Substitution energy and maximum gap near the Fermi level of tin-doped crystals

The table below gives the substitution energy and maximum gap near the Fermi level of 11 tin-doped crystals. I calculated all values with r2SCAN+rVV10 in the unnamed plane-wave code.

| crystal | crystal structure | defect | substitution energy (eV) | max. gap near the Fermi level (eV) |
|---|---|---|---|---|
| HgTe | zinc blende | Sn-doped, cell of 32 atoms | 0.75 | 0.207 |
| Ge2Sb4Te7Se | Cm | Sn-doped, cell of 28 atoms | −0.34 | 0.251 |
| HgSe | P3_221 | Sn-doped, cell of 24 atoms | 0.04 | 0.401 |
| InCuO2 | R-3m | Sn-doped, cell of 28 atoms | 1.01 | 0.425 |
| Al6Ge5 | R-3c | Sn-doped, cell of 44 atoms | 1.02 | 0.481 |
| BaBiO3 | R-3 | Sn-doped, cell of 30 atoms | −2.06 | 0.631 |
| GeSe2 | I-42d | Sn-doped, cell of 48 atoms | 1.12 | 1.324 |
| Al8SbAs7 | C2 | Sn-doped, cell of 32 atoms | 1.91 | 1.386 |
| MgGa2O4 | Imma | Sn-doped, cell of 56 atoms | 2.78 | 2.888 |
| LaAsO4 | I4_1/a | Sn-doped, cell of 24 atoms | 2.34 | 4.419 |
| SiN2 | Pa-3 | Sn-doped, cell of 48 atoms | 4.78 | 5.259 |

Crystals with a larger maximum gap near the Fermi level mostly have a higher substitution energy as well. The tendency does not hold for Sn-doped BaBiO3 and Sn-doped HgTe. The maximum gap near the Fermi level is 0.631 eV for Sn-doped BaBiO3 and 0.207 eV for Sn-doped HgTe, so it is larger for Sn-doped BaBiO3, whereas the substitution energy of Sn-doped BaBiO3 (−2.06 eV) is lower than that of Sn-doped HgTe (0.75 eV). The maximum gap near the Fermi level ranges from 0.207 eV for Sn-doped HgTe to 5.259 eV for Sn-doped SiN2. The defect energies are for neutral defects, with atoms exchanged with the pure elements.